Computed values for films that contain cobalt: work function, density of states near the Fermi level and maximum atomic spin moment

Below, the work function, density of states near the Fermi level and maximum atomic spin moment of 9 films that contain cobalt are shown. These values were obtained from r2SCAN calculations in the unnamed code. Before these calculations, the structures had been relaxed with PBEsol.

| crystal | crystal structure | film | work function (eV) | DOS within 0.2 eV of the Fermi level (states/eV per atom) | max. spin moment of an atom (μB) |
|---|---|---|---|---|---|
| FeCo2(001) | – | 8 Å, Fe at the surface | 5.029 | 0.8 | 2.99 |
| FeCo(001) | Imma | 15.9 Å | 4.909 | 0.5 | 3.08 |
| AlCo2(11-20) | P-3m1 | 7.9 Å | 4.901 | 0.5 | 2.13 |
| MnFeCo4(001) | – | 8 Å, Mn at the surface | 4.849 | 0.8 | 3.57 |
| Co2Rh(10-10) | P-3m1 | 8.9 Å | 4.782 | 0.9 | 2.13 |
| CoRh(001) | C2/m | 11.8 Å | 4.663 | 1.0 | 2.20 |
| AlCo2Cu(001) | C2/c | 6.2 Å | 4.650 | 0.5 | 1.82 |
| CoCu2(110) | C2/m | 4.7 Å | 4.210 | 0.5 | 2.05 |
| MgCo2(10-10) | P6_3/mmc | 12.3 Å | 3.748 | 0.7 | 1.90 |

Of all entries, the maximum atomic spin moment of MnFeCo4(001) is largest (3.57 μB). That of AlCo2Cu(001) is smallest (1.82 μB). A tendency is seen between work function and maximum atomic spin moment. Where the work function is larger, the maximum atomic spin moment is mostly larger too. FeCo2(001) is an exception. Its work function is larger than that of MnFeCo4(001) (5.029 eV against 4.849 eV). Yet its maximum atomic spin moment, 2.99 μB, is smaller than that of MnFeCo4(001), 3.57 μB. Averaged over the 3 crystals that contain iron, the maximum atomic spin moment is 3.21 μB. Averaged over the others, it is 2.04 μB. For FeCo(001), the work function is 4.909 eV, and for AlCo2(11-20), 4.901 eV. These are nearly the same. The maximum atomic spin moment values, 3.08 μB and 2.13 μB, are not.